Calculated with PBE in GPAW with local orbitals, the degree of spin polarisation near the Fermi level, density of states near the Fermi level and maximum atomic spin moment of 12 crystals that contain iron are collected in the table below.

```
crystal             degree of spin polarisation (%)  DOS within 0.2 eV of the Fermi level (states/eV per atom)  max. spin moment of an atom (μB)
AlFe (CsCl type)                                 74                                                        1.1                              0.71
Fe4Si3Sn (R3)                                    74                                                        0.8                              1.47
Fe2P (P4/nmm)                                    54                                                        1.0                              1.69
GaFe6Sn (P-6m2)                                  25                                                        0.6                              2.21
MnFe6Co (P4/mmm)                                 26                                                        0.9                              2.28
GaFe3 (Cu3Au type)                               36                                                        0.5                              2.33
Fe7Co (Im-3m)                                    18                                                        0.8                              2.41
Fe2As (P4/nmm)                                   71                                                        0.9                              2.41
Fe3Pt (Cu3Au type)                               62                                                        1.1                              2.68
Fe2Co3Au3 (Pmmm)                                 67                                                        0.8                              2.85
FeCl2 (rutile)                                  100                                                        1.2                              3.43
FeIrBi2O6 (P4mm)                                 38                                                        0.4                              3.60
```

Of all entries, FeIrBi2O6 reaches the largest maximum atomic spin moment (3.60 μB) and AlFe the smallest (0.71 μB). Sorting by the density of states near the Fermi level leaves the maximum atomic spin moment without a clear pattern.